The table lists 7 point defects in crystals that contain hafnium with their change in volume per atom and distance to the site's neighbours, all calculated with CHGNet 0.3.0 in the chgnet package.

| crystal | crystal structure | defect | change in volume (%) | mean distance to neighbours (Å) |
|---|---|---|---|---|
| Hf2Ti3CN4 | R3m | 25% S | 10.071 | 2.62 |
| HfSi2 | Cmcm | Bi-doped, cell of 30 atoms | 3.881 | 2.92 |
| HfAlN2F | P-6m2 | 25% Zn | 2.116 | 2.18 |
| HfTiCN | R-3m | 12.5% B | 0.739 | 2.28 |
| Hf2Cu | I4/mmm | 10% Zr, −0.8% biaxial strain in the (001) plane | 0.429 | 3.04 |
| HfSn3O8 | C222 | Sb-doped, cell of 48 atoms | 0.242 | 2.04 |
| HfAl3 | I4/mmm | 25% Ta | −1.580 | 2.86 |

Of the crystals in the table, Hf2Cu with 10% Zr has the largest distance to the site's neighbours, 3.04 Å, and Sb-doped HfSn3O8 the smallest, 2.04 Å. In this table the distance to the site's neighbours and the change in volume per atom show no clear relation.